### Crystals of space group I-42m: density, band gap and volume per atom

I calculated the density, band gap and volume per atom for 16 crystals of space group I-42m with r2SCAN, using GPAW, and put the results in the table below. The mean atomic mass isn't a calculated result. It follows directly from the formula.

```
crystal	density (g/cm³)	band gap (eV)	mean atomic mass (u)	volume per atom (Å³)
Na2SrSiS4	2.557	3.56	36.2	23.532
Na2CdSiS4	2.694	2.31	39.3	24.251
Al4Sb3As	4.117	1.43	68.5	27.635
ZrCdCu2Se4	5.468	1.05	80.8	24.544
In2CdTe4	5.638	1.02	121.8	35.864
ScTi2CuO6	4.743	0.92	30.0	10.511
AlCd2AuTe4	6.147	0.90	119.9	32.388
CdCu2SiTe4	5.785	0.75	97.2	27.917
Cu2AgPSe4	5.522	0.50	72.7	21.871
TiCu2HgS4	5.146	0.50	63.0	20.320
ZnCu2SiTe4	5.725	0.49	91.4	26.500
Cu2HgBr4	5.530	0.35	92.5	27.767
NbCu3Se4	5.687	0.32	74.9	21.878
CdAu2SnS4	6.442	0.00	94.2	24.270
Cu2ZnSnSe4	5.628	0.00	78.4	23.127
In4AsPN2	5.941	0.00	74.1	20.723
```

There is a general tendency for the mean atomic mass to be higher where the volume per atom is larger, with some exceptions. Na2SrSiS4 and In4AsPN2 go against it. The volume per atom of Na2SrSiS4 is larger than that of In4AsPN2 (23.532 Å³ and 20.723 Å³), but the mean atomic mass of Na2SrSiS4 is lower: 36.2 u compared with 74.1 u. The volume per atom ranges from 10.511 Å³ for ScTi2CuO6 up to 35.864 Å³ for In2CdTe4.